Table of formation energy and net spin moment per atom for crystals of space group Amm2

Below are the formation energy and net spin moment per atom of 13 crystals of space group Amm2. The calculations used PBE as implemented in GPAW. Mean atomic masses need no calculation of the kind above. They are read off the chemical formula.

```json
[
  {"crystal": "Ba4Nb2AlFeO12", "formation energy (eV/atom)": -2.67, "net moment per atom (μB)": 0.250, "mean atomic mass (u)": 50},
  {"crystal": "MnCu7As4", "formation energy (eV/atom)": 0.00, "net moment per atom (μB)": 0.270, "mean atomic mass (u)": 67},
  {"crystal": "MnCu7Sb4", "formation energy (eV/atom)": 0.02, "net moment per atom (μB)": 0.265, "mean atomic mass (u)": 82},
  {"crystal": "MnFeNiPdPt4", "formation energy (eV/atom)": -0.24, "net moment per atom (μB)": 1.169, "mean atomic mass (u)": 132},
  {"crystal": "Mn3Au3Sn2", "formation energy (eV/atom)": 0.12, "net moment per atom (μB)": 1.429, "mean atomic mass (u)": 124},
  {"crystal": "Ce2Ni5Cu5", "formation energy (eV/atom)": -0.26, "net moment per atom (μB)": 0.024, "mean atomic mass (u)": 74},
  {"crystal": "Zr2ZnNi2Ge", "formation energy (eV/atom)": -0.48, "net moment per atom (μB)": 0.138, "mean atomic mass (u)": 73},
  {"crystal": "Mn3FeRu2As3", "formation energy (eV/atom)": -0.17, "net moment per atom (μB)": 1.362, "mean atomic mass (u)": 72},
  {"crystal": "Al5CoNi2PtRu", "formation energy (eV/atom)": -0.70, "net moment per atom (μB)": 0.110, "mean atomic mass (u)": 61},
  {"crystal": "FeCoB2", "formation energy (eV/atom)": -0.35, "net moment per atom (μB)": 0.210, "mean atomic mass (u)": 34},
  {"crystal": "Fe2Co2NiPt", "formation energy (eV/atom)": -0.03, "net moment per atom (μB)": 1.687, "mean atomic mass (u)": 81},
  {"crystal": "MnCdCu4Sn2S8", "formation energy (eV/atom)": -0.42, "net moment per atom (μB)": 0.311, "mean atomic mass (u)": 57},
  {"crystal": "LaLu2FeO6", "formation energy (eV/atom)": -2.82, "net moment per atom (μB)": 0.500, "mean atomic mass (u)": 64}
]
```

The formation energy is highest for Mn3Au3Sn2, at 0.12 eV/atom, and lowest for LaLu2FeO6, at -2.82 eV/atom. Crystals with a higher formation energy mostly have a higher mean atomic mass as well. FeCoB2 and LaLu2FeO6 go against this tendency. FeCoB2 has the higher formation energy (-0.35 eV/atom against -2.82 eV/atom), yet its mean atomic mass is lower: 34 u against 64 u. MnCu7As4 is another exception: it has the higher formation energy (0.00 eV/atom against -0.24 eV/atom for MnFeNiPdPt4), yet its mean atomic mass is lower (67 u against 132 u).

Not all of these crystals are necessarily possible to make, and calculations of this kind cannot decide this. Some exist only on paper.